Computed mean nearest-neighbour distance, net spin moment per atom and density across crystals of space group P3m1

Below are 7 crystals of space group P3m1 with their mean nearest-neighbour distance, net spin moment per atom and density. All values were calculated with PBEsol using GPAW.

| crystal | mean nearest-neighbour distance (Å) | net moment per atom (μB) | density (g/cm³) |
|---|---|---|---|
| Co2NCl | 1.9150 | 0.32 | 5.62 |
| CoAg | 2.5290 | 0.83 | 10.10 |
| CrFeTeSe | 2.5213 | 1.00 | 7.66 |
| Ti2Nb3CrN6 | 2.1179 | 0.18 | 7.25 |
| Ti2CrSiC4 | 1.9335 | 0.24 | 3.99 |
| CoCuAgBi | 2.5909 | 0.25 | 10.45 |
| CoCuAgIr | 2.5928 | 0.55 | 13.10 |

CoCuAgIr has the highest density (13.10 g/cm³), while Ti2CrSiC4 has the lowest density (3.99 g/cm³). On the whole, the mean nearest-neighbour distance rises with the density. Co2NCl and Ti2CrSiC4 run against this: Co2NCl has the higher density (5.62 g/cm³ against 3.99 g/cm³), yet its mean nearest-neighbour distance is smaller, 1.9150 Å against 1.9335 Å. The 3 crystals that contain silver have a mean density of 11.22 g/cm³, against 6.13 g/cm³ for the others.